The table lists the ionisation energy, electron affinity, minimum direct gap and mean nearest-neighbour distance of 15 films with (11-20) faces, calculated with r2SCAN in the unnamed code.

| crystal | crystal structure | film | ionisation energy (eV) | electron affinity (eV) | minimum direct gap (eV) | mean nearest-neighbour distance (Å) |
|---|---|---|---|---|---|---|
| Hg3TeS2(11-20) | P3m1 | 6.6 Å | 5.53 | 4.471 | 1.055 | 2.5616 |
| GaAlAs2(11-20) | P3m1 | 4.0 Å | 5.86 | 3.639 | 2.287 | 2.3874 |
| GaIn2As3(11-20) | P3m1 | 8.5 Å | 5.18 | 3.894 | 1.281 | 2.5304 |
| Al8SiSnC4(11-20) | – | 7 Å, Sn at the surface | 4.26 | 4.009 | 0.529 | 2.0420 |
| ZnTe(11-20) | P6_422 | 5.0 Å | 5.09 | 3.703 | 1.384 | 2.5749 |
| AlBiO3(11-20) | R-3 | 5.0 Å | 6.07 | 2.832 | 3.279 | 1.8918 |
| Ga4BSb2As3(11-20) | R3m | 6.0 Å | 5.07 | 4.834 | 0.291 | 2.3913 |
| In5Sb2AsP2(11-20) | R3m | 8.7 Å | 5.07 | 3.890 | 1.181 | 2.6222 |
| SrMg2As2(11-20) | P-3m1 | 8.8 Å | 4.42 | 2.720 | 1.698 | 2.7173 |
| MgBe2As2(11-20) | P-3m1 | 7.5 Å | 5.03 | 3.493 | 1.575 | 2.3179 |
| KBrO3(11-20) | – | 12 Å, O at the surface | 6.76 | 2.187 | 4.572 | 1.8825 |
| Al3GaP2N2(11-20) | P3m1 | 5.2 Å | 5.61 | 3.938 | 1.816 | 2.0237 |
| BeCdHgSe3(11-20) | P3m1 | 8.1 Å | 5.93 | 4.235 | 1.691 | 2.4071 |
| AlBN2(11-20) | P3m1 | 4.3 Å | 5.04 | 2.958 | 2.082 | 1.6026 |
| CuScO2(11-20) | R-3m | 6.4 Å | 4.31 | 1.781 | 2.613 | 1.8631 |

Ga4BSb2As3(11-20) has the largest electron affinity in the table (4.834 eV), and CuScO2(11-20) has the smallest electron affinity (1.781 eV). In most cases the minimum direct gap is smaller where the electron affinity is larger. BeCdHgSe3(11-20) deviates from this trend: its electron affinity (4.235 eV) exceeds that of In5Sb2AsP2(11-20) (3.890 eV), yet its minimum direct gap (1.691 eV) is larger than that of In5Sb2AsP2(11-20) (1.181 eV). For the subset of 3 crystals that contain oxygen, the mean electron affinity is 2.267 eV. For the remaining crystals it is 3.815 eV.